## Computed electron affinity, band gap and ionisation energy of selected sheets that contain tellurium

This table gives calculated values of the electron affinity, band gap and ionisation energy for 8 sheets that contain tellurium. All calculations were carried out with HSE03 in VASP. The crystal structures had been relaxed with PBE+D3(BJ) before these calculations were carried out.

```
crystal                       form  electron affinity (eV)  band gap (eV)  ionisation energy (eV)
Sb2Te3                    3 layers                   4.330          0.375                     4.7
BiSbTe3                   2 layers                   4.349          0.619                     5.0
MnBiSbTe4                 2 layers                   3.903          0.642                     4.5
InTe          parallel, Te over Te                   3.783          1.700                     5.5
Bi2Te3                    2 layers                   4.382          0.770                     5.2
MnBi2Te4   turned 180°, Te over Te                   3.914          1.153                     5.1
BiSb7Te12                 2 layers                   4.203          0.554                     4.8
Bi3SbTe6              single layer                   4.300          1.211                     5.5
```

At the top of the range for band gap is InTe, with 1.700 eV. At the bottom is Sb2Te3, with 0.375 eV. Crystals with a larger band gap tend to have a higher ionisation energy as well, although the trend is not perfect. Compare MnBiSbTe4 with BiSb7Te12: MnBiSbTe4 has the larger band gap (0.642 eV against 0.554 eV) but the lower ionisation energy (4.5 eV against 4.8 eV). The 5 crystals that contain antimony have a mean band gap of 0.680 eV, compared with 1.208 eV for the others.